This table collects 17 crystals of space group C2/m. Their volume per atom and formation energy were calculated with SIESTA 5.4.2 at the LDA level. The mean atomic mass column needs no calculation of its own, since the formula fixes it.

| crystal | mean atomic mass (u) | volume per atom (Å³) | formation energy (eV/atom) |
|---|---|---|---|
| Sb4Te5Se | 120 | 30.667 | −0.1571 |
| ScSbTe2Se | 100 | 27.671 | −0.7886 |
| Sn4TeSeS2 | 93 | 25.888 | −0.5174 |
| AlGaHgSe2 | 91 | 25.660 | −0.3822 |
| TaTe2 | 145 | 25.120 | −0.3198 |
| TiPtSe4 | 93 | 20.187 | −0.6961 |
| Cu2AuSn3 | 113 | 19.339 | −0.0237 |
| Nb2PdS6 | 54 | 18.061 | −1.1021 |
| W6Mo | 171 | 15.432 | −0.0014 |
| Sr2TiSnO6 | 44 | 12.277 | −3.1732 |
| MgCd6O7 | 58 | 12.132 | −1.5714 |
| AlGa2Au3O6 | 71 | 11.425 | −1.7643 |
| Zn2GeSnO6 | 42 | 11.168 | −1.8378 |
| ZrTaNbN3 | 68 | 10.782 | −1.8635 |
| TiNb4CN4 | 49 | 10.278 | −1.6254 |
| ZrRu3N4 | 56 | 9.894 | −0.5309 |
| Ti4CN3 | 31 | 9.288 | −2.1209 |

There is a general trend in the table for the volume per atom to be larger where the mean atomic mass is higher. One exception is W6Mo. Its mean atomic mass is higher than that of Sn4TeSeS2 (171 u against 93 u), yet its volume per atom is smaller (15.432 Å³ against 25.888 Å³).

AlGa2Au3O6 likewise does not follow the tendency when set against Nb2PdS6. With 71 u, its mean atomic mass is higher than the 54 u of Nb2PdS6, while its volume per atom is smaller, at 11.425 Å³ compared with 18.061 Å³. If you sort by volume per atom, Sb4Te5Se comes out on top with 30.667 Å³, while Ti4CN3 sits at the bottom with 9.288 Å³. These calculations cover properties, not whether a crystal can be made, and some of the crystals listed are purely hypothetical.